**Crystals of three elements: densities of states at the Fermi level**

The table lists the densities of states at the Fermi level of 8 crystals of three elements, calculated with PBE in Quantum ESPRESSO 7.5. Mean atomic mass: taken from the formula, not from the calculations.

```
crystal	structure	DOS at the Fermi level (states/eV per atom)	mean atomic mass (u)
La3ScAg4	Im-3m	0.9	111.65
Fe4Si3Ge	R3	0.9	47.53
TaVO4	Cmmm	0.5	49.31
LaNbSi2	Pmn2_1	0.3	72.00
TaSiGe	I4mm	0.3	93.89
Hf5CN4	I4/m	0.2	96.05
CaCdO2	P4/mmm	0.1	46.12
AlBSb2	P3m1	0.1	70.33
```

Mean atomic mass and density of states at the Fermi level appear unrelated in these data.